Table of mean nearest-neighbour distance and density for crystals of three elements

I calculated the mean nearest-neighbour distance and density of 17 crystals of three elements with r2SCAN, using VASP 6.6.1, and the table lists the results.

| crystal | structure | mean nearest-neighbour distance (Å) | density (g/cm³) |
|---|---|---|---|
| K5NaSb2 | P3m1 | 3.4088 | 2.336 |
| CrAg2O4 | Cmcm | 1.8420 | 5.709 |
| ZrW2N3 | Cmc2_1 | 2.1890 | 12.826 |
| GaAgTe2 | Ima2 | 2.6527 | 5.793 |
| Ba4Te3S | Pm-3m | 3.4641 | 4.814 |
| YbNi2Ge2 | I4/mmm | 2.4855 | 9.135 |
| Zr2Al4C5 | R-3m | 2.0898 | 4.405 |
| TiTa3C4 | Pm-3m | 2.2189 | 12.136 |
| Al5InAs6 | Pmm2 | 2.4680 | 4.085 |
| Cd2Cu2N | P4/mmm | 2.2316 | 7.738 |
| NaAuO2 | C2/m | 2.1113 | 7.866 |
| In2AgAu | P3m1 | 2.8614 | 10.255 |
| Sc2Os2O7 | Fd-3m | 2.0427 | 7.953 |
| ThGeSe | I4/mmm | 2.9812 | 8.763 |
| WGeO4 | R-3m | 1.7685 | 3.204 |
| Hf5InN6 | C2/m | 2.2554 | 12.911 |
| CuAu2Sn3 | P-6m2 | 2.7155 | 10.468 |

Of the crystals listed, Hf5InN6 has the highest density, 12.911 g/cm³, and K5NaSb2 the lowest, 2.336 g/cm³. The mean nearest-neighbour distance does not follow the density in any clear way here. Among the crystals that contain nitrogen, 3 in all, the density averages 11.158 g/cm³. The remaining crystals average 6.923 g/cm³. With densities of 5.709 g/cm³ and 5.793 g/cm³, CrAg2O4 and GaAgTe2 are almost alike in this respect. Their mean nearest-neighbour distances, 1.8420 Å and 2.6527 Å, are not.